**Calculated work function and net spin moment per atom of films that contain cobalt**

For 6 films that contain cobalt, the table gives the work function and net spin moment per atom as calculated with vdW-DF-cx in VASP 6.6.1. Prior to these calculations, the structures were relaxed with PBEsol.

```
crystal,crystal structure,film,work function (eV),net moment per atom (μB)
AlCo(11-20),R-3m,9.4 Å,4.28,0.3
CaCo2As2(101),I4/mmm,11.0 Å,4.65,0.0
CoRu(0001),–,"8 Å, Co at the surface",4.80,0.8
FeCo(110),CsCl type,9.9 Å,5.01,2.2
MnCoGe2(100),C2/m,5.5 Å,4.35,0.9
FeCo2Ni(110),P4/mmm,6.9 Å,4.81,1.7
```

- FeCo(110) has the largest net spin moment per atom in the table (2.2 μB), and CaCo2As2(101) has the smallest net spin moment per atom (0.0 μB).
- In general, the net spin moment per atom is larger for crystals whose work function is larger.
- CaCo2As2(101) runs against this tendency: its work function is larger than that of AlCo(11-20) (4.65 eV vs. 4.28 eV), but its net spin moment per atom is smaller (0.0 μB vs. 0.3 μB).